Table of minimum direct gaps for crystals that contain indium

This table gives minimum direct gaps for 13 crystals that contain indium. Calculations done in VASP 6.6.1 at the rSCAN level. Structures were relaxed beforehand with a different method, PBEsol. Mean atomic mass here is a formula value, not an output of the runs.

| crystal | structure | mean atomic mass (u) | minimum direct gap (eV) |
|---|---|---|---|
| AlIn5Sb6 | Cm | 111.0 | 0.36 |
| AlIn3As4 | Cm | 83.9 | 0.65 |
| Al2InN3 | P3m1 | 35.1 | 0.94 |
| ScIn3N4 | P3m1 | 55.7 | 0.95 |
| InBN2 | P3m1 | 38.4 | 1.07 |
| Sc2GaInN4 | P4/mmm | 41.3 | 1.09 |
| InAlN2 | P3m1 | 42.5 | 1.37 |
| CsInTe3 | P2_1/c | 126.1 | 1.40 |
| Ga5InN6 | Cm | 45.6 | 1.67 |
| In3SbO6 | R3 | 56.2 | 1.98 |
| K4TaInCl12 | R-3m | 48.8 | 2.03 |
| GaIn3O6 | R32 | 51.0 | 2.10 |
| NaInO2 | R-3m | 42.5 | 2.73 |

Largest value of minimum direct gap is for NaInO2 (2.73 eV). Smallest is for AlIn5Sb6 (0.36 eV). Mean atomic mass shows no clear dependence on minimum direct gap in these rows.